**Results on band gaps for crystals of three elements**

Calculations with the unnamed plane-wave code at the B3LYP level have now been completed for 8 crystals of three elements, and the table gives their band gaps. Relaxation of the structures had been done with PBE before this step. As for the mean atomic mass, it is given by the formula rather than computed.

| crystal | structure | mean atomic mass (u) | band gap (eV) |
|---|---|---|---|
| ScBO3 | R-3c | 20.8 | 6.4 |
| Na2MoO4 | Cmcm | 29.4 | 6.2 |
| HfSi6C7 | R3m | 30.8 | 2.2 |
| Si6PbC7 | R3m | 32.8 | 1.5 |
| YSc2N3 | Cmcm | 36.8 | 2.0 |
| AlGa2As3 | I-4m2 | 65.2 | 1.7 |
| Al2BiAs | P-4m2 | 84.5 | 1.0 |
| In2SbAs | P-4m2 | 106.6 | 0.0 |

As a rule, a higher mean atomic mass goes along with a smaller band gap in this table. The trend does not hold for YSc2N3 and Si6PbC7. Although YSc2N3 has the higher mean atomic mass (36.8 u against 32.8 u), its band gap is larger: 2.0 eV against 1.5 eV.

The 3 crystals that contain arsenic have a mean band gap of 0.9 eV, and the others one of 3.7 eV. Among these crystals, ScBO3 has the largest band gap (6.4 eV) and In2SbAs the smallest (0.0 eV).